**A table of electron affinity, minimum direct gap and mean nearest-neighbour distance for films with (100) faces**

We used VASP with r2SCAN to calculate the electron affinity, minimum direct gap and mean nearest-neighbour distance of 9 films with (100) faces, and the table summarizes what came out.

| crystal | crystal structure | film | electron affinity (eV) | minimum direct gap (eV) | mean nearest-neighbour distance (Å) |
|---|---|---|---|---|---|
| Pb4TeSeS2(100) | C2/m | 21.1 Å | 4.312 | 1.008 | 2.883 |
| Sc2GeTe4(100) | I-4m2 | 8.8 Å | 4.127 | 0.727 | 2.800 |
| Pb5SeS4(100) | C2/m | 6.2 Å | 3.891 | 0.996 | 2.727 |
| Al2Ga3Sb5(100) | Imm2 | 6.5 Å | 4.681 | 0.480 | 2.656 |
| MgCd2S3(100) | Pmn2_1 | 6.1 Å | 3.610 | 2.648 | 2.440 |
| Zn5TeS4(100) | I-4m2 | 5.9 Å | 3.451 | 1.850 | 2.318 |
| Zn5SeS4(100) | Imm2 | 3.8 Å | 3.014 | 3.265 | 2.259 |
| ZrO2(100) | P4_2/nmc | 7.2 Å | 2.187 | 4.015 | 2.020 |
| Sr2MgWO6(100) | I4/m | 5.5 Å | 1.935 | 3.072 | 1.953 |

The mean nearest-neighbour distance is largest for Pb4TeSeS2(100) (2.883 Å) and smallest for Sr2MgWO6(100) (1.953 Å). The mean nearest-neighbour distance and the electron affinity broadly rise together: a larger mean nearest-neighbour distance usually comes with a larger electron affinity. Sc2GeTe4(100) and Al2Ga3Sb5(100) go against this tendency: with a mean nearest-neighbour distance of 2.800 Å, Sc2GeTe4(100) exceeds Al2Ga3Sb5(100) (2.656 Å) in this respect, yet its electron affinity, 4.127 eV, is smaller than that of Al2Ga3Sb5(100), 4.681 eV.